# Density of states near the Fermi level, substitution energy, change in volume per atom and distance to the site's neighbours of point defects in crystals that contain selenium

This table lists density of states near the Fermi level, substitution energy, change in volume per atom and distance to the site's neighbours for 13 point defects in crystals that contain selenium, all calculated with r2SCAN+D3(BJ) in VASP 6.6.1.

| crystal | crystal structure | defect | DOS within 0.4 eV of the Fermi level (states/eV per atom) | substitution energy (eV) | change in volume (%) | mean distance to neighbours (Å) |
|---|---|---|---|---|---|---|
| TaMoSe2S2 | P-6m2 | Bi-doped, cell of 24 atoms | 0.2 | 4.894 | 4.5 | 2.6835 |
| TiSe2 | CdI2 type | Sn-doped, cell of 27 atoms | 0.3 | 3.283 | 3.0 | 2.6715 |
| TaMoSeS3 | P3m1 | Sb-doped, cell of 24 atoms | 0.3 | 2.740 | 1.9 | 2.9048 |
| VWSe2S2 | P3m1 | P-doped, cell of 24 atoms | 0.3 | 1.830 | -0.5 | 2.4020 |
| TiPtTe2Se2 | Pm | P-doped, cell of 24 atoms | 0.2 | 1.183 | -3.8 | 2.4373 |
| ReW2MoSe8 | Pmm2 | As-doped, cell of 24 atoms | 0.3 | 1.155 | -1.6 | 2.5396 |
| Hf4TeSe7 | P3m1 | I-doped, cell of 36 atoms | 0.2 | 0.597 | 1.0 | 2.9824 |
| NbMoSe4 | P-6m2 | W-doped, cell of 24 atoms | 0.4 | 0.400 | -0.1 | 2.5404 |
| Pt2SnSe6 | P-3m1 | Sb-doped, cell of 36 atoms | 0.2 | 0.319 | -0.3 | 2.6265 |
| Pt3Se4S2 | P3m1 | Sb-doped, cell of 36 atoms | 0.2 | 0.304 | -0.8 | 2.6366 |
| PtSeS | P-3m1 | In-doped, cell of 24 atoms | 0.2 | 0.024 | -0.5 | 2.6312 |
| Ta2Se | P4/nmm | Nb-doped, cell of 24 atoms | 0.5 | -0.288 | -0.1 | 2.7818 |
| NbSe2 | P-6m2 | Br-doped, cell of 36 atoms | 0.7 | -0.634 | 0.7 | 2.6807 |

Roughly speaking, crystals with a larger distance to the site's neighbours tend to have a larger change in volume per atom too. I-doped Hf4TeSe7 and Bi-doped TaMoSe2S2 don't follow the trend. The distance to the site's neighbours of I-doped Hf4TeSe7 is 2.9824 Å, that of Bi-doped TaMoSe2S2 2.6835 Å, yet I-doped Hf4TeSe7 has the smaller change in volume per atom: 1.0 % against 4.5 %. Sb-doped Pt3Se4S2 and W-doped NbMoSe4 don't follow it either: Sb-doped Pt3Se4S2 has the larger distance to the site's neighbours, 2.6366 Å to 2.5404 Å for W-doped NbMoSe4, but a change in volume per atom of -0.8 %, which is smaller than the -0.1 % of W-doped NbMoSe4. Bi-doped TaMoSe2S2 and Br-doped NbSe2 have nearly the same distance to the site's neighbours, 2.6835 Å and 2.6807 Å, but their change in volume per atom differs clearly: 4.5 % against 0.7 %. Of all the crystals listed, I-doped Hf4TeSe7 comes out with the largest distance to the site's neighbours, 2.9824 Å, while P-doped VWSe2S2 has the smallest, 2.4020 Å.

These are neutral defects, and any atom added or removed is exchanged with its pure element.